Below are calculated values of Young's modulus, elastic constant C13 and formation energy for 12 crystals of space group R3m that contain sulfur. The calculations used MACE-MPA-0+D3(BJ) in MACE.

| crystal | Young's modulus (GPa) | C13 (GPa) | formation energy (eV/atom) |
|---|---|---|---|
| BiAsTe2S | 30.3 | 9 | -0.176 |
| ScBiTe2S | 49.2 | 24 | -0.896 |
| Al2SeS | 54.6 | 14 | -0.767 |
| ZnHgS2 | 55.4 | 45 | -0.503 |
| CuSiBiS | 56.3 | 42 | -0.049 |
| Ga4CdSb4S | 58.9 | 30 | -0.212 |
| CdPbSeS | 63.2 | 49 | -0.589 |
| CuSiSbS | 66.3 | 33 | -0.170 |
| CuSiPS | 74.2 | 74 | -0.376 |
| Mg2Pb3SeS4 | 75.1 | 48 | -0.928 |
| Zn2Be3Cd2S7 | 78.8 | 50 | -0.826 |
| CuSiAsS | 84.9 | 52 | -0.308 |

The highest formation energy here is -0.049 eV/atom, for CuSiBiS. The lowest is -0.928 eV/atom, for Mg2Pb3SeS4. Knowing the formation energy of a crystal in this table says little about its elastic constant C13.